What follows is a table of 8 sheets that contain selenium with their band gap and mean nearest-neighbour distance. None of the values is measured. All were calculated at the RPBE+D3 level using GPAW 26.7.0.

| crystal | form | band gap (eV) | mean nearest-neighbour distance (Å) |
|---|---|---|---|
| GeSeS | single layer | 0.2 | 2.5002 |
| Ge3SnSe4S4 | single layer | 0.3 | 2.5251 |
| GeSnSe2S2 | single layer | 0.5 | 2.5446 |
| GeSn3Se4S4 | single layer | 0.6 | 2.5827 |
| SnSeS | single layer | 1.0 | 2.6582 |
| SnSe2 | 3 layers | 0.7 | 2.7454 |
| InSbTe2Se | single layer | 0.6 | 2.9513 |
| Bi2Te2Se | 2 layers | 0.6 | 3.0420 |

Of all the crystals listed, SnSeS has the largest band gap (1.0 eV) and GeSeS the smallest (0.2 eV). As a rule, though not a strict one, the crystals with a larger band gap are also those with a larger mean nearest-neighbour distance. The tendency does not always hold. For SnSeS the band gap is 1.0 eV, for Bi2Te2Se it is 0.6 eV. The mean nearest-neighbour distance of SnSeS is 2.6582 Å, which is smaller than the 3.0420 Å of Bi2Te2Se. Grouping by whether they contain germanium, we find a mean band gap of 0.4 eV for the 4 that do and 0.7 eV for those that do not.